Density of states near the Fermi level and work function across films that contain silicon

For 6 films that contain silicon I calculated the density of states near the Fermi level and work function with PBE+rVV10L, using VASP, and collected the results below. The crystal structures were relaxed with LDA beforehand.

| crystal | crystal structure | film | DOS within 0.2 eV of the Fermi level (states/eV per atom) | work function (eV) |
|---|---|---|---|---|
| ZrTi2Ta3Si6(100) | – | 10 Å, Zr at the surface | 0.6 | 3.956 |
| Ti2Ta3NbSi6(100) | – | 10 Å, Nb at the surface | 0.6 | 4.167 |
| NbNiSi(110) | half-Heusler | 9.8 Å | 0.4 | 4.644 |
| ZrTiSi4(010) | Pmmn | 3.6 Å | 0.4 | 4.204 |
| TiTaSi2(100) | – | 10 Å, Ti at the surface | 0.6 | 4.170 |
| NiPdSiGe(010) | Pmn2_1 | 16.6 Å | 0.4 | 4.790 |

NiPdSiGe(010) has the largest work function in the table at 4.790 eV, and ZrTi2Ta3Si6(100) the smallest at 3.956 eV. Density of states near the Fermi level and work function tend to move in opposite directions here. The crystals with a higher density of states near the Fermi level mostly show a smaller work function. Mean work function: 4.098 eV for the 3 crystals that contain tantalum, 4.546 eV for all others.